Collected below are 9 crystals of the NiAs type and their mean nearest-neighbour distance and lattice parameter c, each value the result of a TPSS calculation in VASP 6.6.1.

```json
[
  {"crystal": "BiSb", "mean nearest-neighbour distance (Å)": 3.1994, "c (Å)": 7.8629},
  {"crystal": "LiBi", "mean nearest-neighbour distance (Å)": 2.7953, "c (Å)": 5.3871},
  {"crystal": "NiBi", "mean nearest-neighbour distance (Å)": 2.6548, "c (Å)": 5.1791},
  {"crystal": "NbAs", "mean nearest-neighbour distance (Å)": 2.6395, "c (Å)": 7.0941},
  {"crystal": "NiSb", "mean nearest-neighbour distance (Å)": 2.5771, "c (Å)": 5.1033},
  {"crystal": "NbP", "mean nearest-neighbour distance (Å)": 2.5507, "c (Å)": 6.7727},
  {"crystal": "NiS", "mean nearest-neighbour distance (Å)": 2.3696, "c (Å)": 5.1867},
  {"crystal": "InN", "mean nearest-neighbour distance (Å)": 2.3675, "c (Å)": 5.6969},
  {"crystal": "NbN", "mean nearest-neighbour distance (Å)": 2.2543, "c (Å)": 5.9209}
]
```

BiSb tops the list for lattice parameter c with 7.8629 Å, while NiSb comes last with 5.1033 Å. As for mean nearest-neighbour distance and lattice parameter c, the table gives no sign that one tracks the other. The 3 crystals that contain nickel have a mean lattice parameter c of 5.1564 Å, the others one of 6.4558 Å. With a mean nearest-neighbour distance of 2.6548 Å against 2.6395 Å, NiBi and NbAs are close in that respect. Their lattice parameters c are not, at 5.1791 Å and 7.0941 Å.